### Computed electron affinity and ionisation energy: films with (100) faces

For 10 films with (100) faces, electron affinity and ionisation energy were calculated with PBEsol+D3(BJ) in GPAW 26.7.0 and are tabulated below. Relaxation of the structures was done earlier with r2SCAN.

```
crystal	crystal structure	film	electron affinity (eV)	ionisation energy (eV)
GeO2(100)	rutile	6.6 Å	5.941	8.31
SnSiO4(100)	P-42_1m	6.8 Å	5.479	7.64
Ga5As3P2(100)	Imm2	5.9 Å	4.912	5.22
Ga2AsN(100)	Pmn2_1	5.4 Å	4.292	5.24
B2Te5(100)	I4/m	11.5 Å	4.258	4.80
Ga3Sb2As(100)	I-4m2	8.5 Å	3.989	4.50
Si5C(100)	I-4m2	7.1 Å, H-capped	3.938	4.07
Ga5As4P(100)	Imm2	7.9 Å	3.920	5.01
Al3As2P(100)	I-4m2	4.0 Å	3.575	5.63
CaZnBiF(100)	P4/nmm	8.4 Å	2.657	2.77
```

With 5.941 eV, GeO2(100) tops the table in electron affinity. At the bottom is CaZnBiF(100), with 2.657 eV. Where the ionisation energy is higher, the electron affinity is usually larger too. One case against the tendency is Al3As2P(100) versus B2Te5(100): ionisation energy 5.63 eV against 4.80 eV, but electron affinity 3.575 eV against 4.258 eV, so the electron affinity of Al3As2P(100) is smaller. Likewise, Ga5As4P(100) has a higher ionisation energy than Ga3Sb2As(100) (5.01 eV versus 4.50 eV) but a smaller electron affinity (3.920 eV versus 3.989 eV).